Table of density of states near the Fermi level and defect formation energy for point defects in crystals that contain tellurium

The table lists the density of states near the Fermi level and defect formation energy of 11 point defects in crystals that contain tellurium, calculated with PBE+D3(BJ) in VASP.

```
crystal,crystal structure,defect,DOS within 0.4 eV of the Fermi level (states/eV per atom),defect formation energy (eV)
ZrTe2,CdI2 type,"O interstitial, cell of 28 atoms",0.33,-1.99
ZrPtTeSe3,P3m1,"Zr-on-Pt antisite, cell of 24 atoms",0.29,-1.29
Zr2TeSeS2,P3m1,"Se-on-Te antisite, cell of 24 atoms",0.44,-0.70
BiSb3Te6,Cm,"Bi-on-Sb antisite (site 2 of 3), cell of 30 atoms",0.18,-0.21
Pt2TeSe2S,P3m1,"S-on-Se antisite (site 1 of 2), cell of 24 atoms",0.30,0.02
Hf3TeSe4S,P3m1,"Se-on-S antisite, cell of 36 atoms",0.15,0.52
WMo3Te7S,Pm,"Mo vacancy (site 2 of 3), cell of 47 atoms",0.39,2.32
W3MoTe8,Pm,"Te vacancy (site 8 of 8), cell of 23 atoms",0.36,2.49
TiTaTe4,P-3m1,"Te vacancy (next to 3 Ta), cell of 23 atoms",0.59,2.85
ReMoTeS3,P3m1,"Te interstitial, cell of 25 atoms",0.23,3.20
HfTe2,CdI2 type,"Te interstitial, cell of 28 atoms",0.36,4.39
```

The defect formation energy ranged from -1.99 eV for the O interstitial in ZrTe2 to 4.39 eV for the Te interstitial in HfTe2. No clear relation between defect formation energy and density of states near the Fermi level showed up in this table. Taken as a group, the 3 crystals that contain zirconium averaged -1.33 eV in defect formation energy, the remaining ones 1.95 eV.

We considered neutral defects only, and their energies refer to the pure elements as the source and sink of atoms.